The table below lists the elastic constant C12 and minimum direct gap of 19 crystals that contain zinc, calculated with PBE in GPAW.

| crystal | structure | C12 (GPa) | minimum direct gap (eV) |
|---|---|---|---|
| ZnCl2 | I-42d | 1 | 4.081 |
| Cs2CaZnBr6 | Fm-3m | 17 | 2.496 |
| MgZnBeTe3 | P3m1 | 28 | 1.744 |
| Zn2SeS | P-4m2 | 28 | 1.500 |
| Zn3CdTe4 | P3m1 | 30 | 0.801 |
| Zn2CdTeSe2 | P3m1 | 33 | 0.495 |
| LiZnP | half-Heusler | 34 | 1.492 |
| ZnCd2Se3 | P3m1 | 35 | 0.557 |
| ZrZnF6 | Fm-3m | 37 | 6.418 |
| LiZnN | half-Heusler | 37 | 0.495 |
| Zn4TeSe3 | P-43m | 42 | 0.974 |
| ZnHgS2 | P6_3mc | 44 | 0.425 |
| ZnAg2SiSe4 | I-4 | 44 | 0.757 |
| ZnSe | zinc blende | 46 | 1.164 |
| ZnSiAs2 | I-42d | 46 | 0.876 |
| ZnAl2Se4 | spinel | 55 | 1.443 |
| ZnS | zinc blende | 56 | 2.019 |
| MgZnF4 | P-42_1m | 82 | 4.998 |
| MgZnAl4O8 | F-43m | 145 | 4.316 |

No clear trend linked the minimum direct gap to the elastic constant C12 in this set of crystals.